**Calculated effective hole mass and mean nearest-neighbour distance for single layers that contain iodine**

Here are 11 single layers that contain iodine, each with its effective hole mass and mean nearest-neighbour distance as calculated by r2SCAN. The calculations were run in VASP.

| crystal | hole mass (mₑ) | mean nearest-neighbour distance (Å) |
|---|---|---|
| Cr2I3Br3 | 1.288 | 2.604 |
| SbI3 | 1.542 | 3.040 |
| BiI3 | 1.712 | 3.098 |
| CaI2 | 0.613 | 3.152 |
| Mg2IBr3 | 0.592 | 2.660 |
| MgI2 | 0.641 | 2.932 |
| InI3 | 0.663 | 2.939 |
| YTeI | 0.646 | 3.056 |
| ZnI2 | 0.468 | 2.852 |
| BiTeI | 0.767 | 3.126 |
| LaYGeI2 | 0.545 | 3.087 |

Knowing the effective hole mass of a crystal here tells us little about its mean nearest-neighbour distance.